Crystals with the fluorite structure: Fermi velocity and density of states near the Fermi level

We calculated the Fermi velocity and density of states near the Fermi level of 7 crystals with the fluorite structure with PBEsol, using FLEUR. The results are shown in the table below. Before these calculations, the crystal structures had been relaxed with r2SCAN. The mean atomic mass is given for reference. It follows from the formula and is not something the calculations produce.

\begin{tabular}{lrrr}
\hline
crystal & mean Fermi velocity (×10⁵ m/s) & mean atomic mass (u) & DOS within 0.2 eV of the Fermi level (states/eV per atom) \\
\hline
TiH2 & 1.919 & 16.6 & 0.58 \\
IrO2 & 4.638 & 74.7 & 0.46 \\
CoGe2 & 6.077 & 68.1 & 0.45 \\
NiSi2 & 6.524 & 38.3 & 0.30 \\
PtSi2 & 6.546 & 83.8 & 0.30 \\
PdSi2 & 7.829 & 54.2 & 0.31 \\
GeSn2 & 9.233 & 103.3 & 0.40 \\
\hline
\end{tabular}

Comparing any two crystals in the table, the one with the higher Fermi velocity will usually have the lower density of states near the Fermi level. This is a general pattern rather than a rule without exceptions. GeSn2 does not follow this pattern. Its Fermi velocity of 9.233 ×10⁵ m/s is higher than the 6.524 ×10⁵ m/s of NiSi2, yet its density of states near the Fermi level, 0.40 states/eV per atom, is higher than that of NiSi2 (0.30 states/eV per atom). Look at the series NiSi2 6.524 ×10⁵ m/s, PdSi2 7.829 ×10⁵ m/s, PtSi2 6.546 ×10⁵ m/s. The crystals share all elements but one, and that one moves down a group. The Fermi velocity changes along the way, but not always in the same direction. Of all the crystals in the table, GeSn2 has the highest Fermi velocity, at 9.233 ×10⁵ m/s, and TiH2 has the lowest Fermi velocity, at 1.919 ×10⁵ m/s.